For 11 crystals that contain thallium we calculated the density and mean nearest-neighbour distance with PET-OMAD-S, using UPET, and the results are collected in the following table. Unlike the other columns, the mean atomic mass is not calculated here but taken from the formula.

| crystal | mean atomic mass (u) | density (g/cm³) | mean nearest-neighbour distance (Å) |
|---|---|---|---|
| Ba2Tl2CuO6 (I4/mmm) | 76.6 | 8.1 | 2.116 |
| Ti5TlS8 (C2/m) | 50.0 | 4.7 | 2.461 |
| Hf2TlC (P6_3/mmc) | 143.3 | 13.7 | 2.473 |
| CsMg2TlCl6 (P-6m2) | 59.9 | 3.8 | 2.691 |
| CsTlSnCl6 (F-43m) | 74.3 | 4.3 | 2.698 |
| InTlPt (half-Heusler) | 171.4 | 12.6 | 2.799 |
| LuTlCu2 (Heusler) | 126.6 | 12.1 | 2.824 |
| TlMo3Te3 (P6_3/m) | 125.0 | 8.3 | 2.838 |
| Li2TlBiCl6 (Fm-3m) | 64.0 | 3.0 | 2.960 |
| GaTlTeSe (P4mm) | 120.2 | 8.0 | 3.050 |
| TlBi (R-3m) | 206.7 | 11.5 | 3.457 |

Crystals with a higher density mostly have a higher mean atomic mass as well. Ti5TlS8 and Li2TlBiCl6 go against this. Although Ti5TlS8 has the higher density of the two, 4.7 g/cm³ against 3.0 g/cm³, its mean atomic mass is lower, 50.0 u against 64.0 u. The comparison between Li2TlBiCl6 and Ti5TlS8 is settled by volume. With 35.13 Å³ per atom against 17.82 Å³, the atoms of Li2TlBiCl6 are spread out enough that, despite their greater mass, its density ends up lower, since density is the mean atomic mass divided by the volume per atom. Averaged over the 3 crystals that contain chlorine, the density is 3.7 g/cm³. For the rest it is 9.9 g/cm³.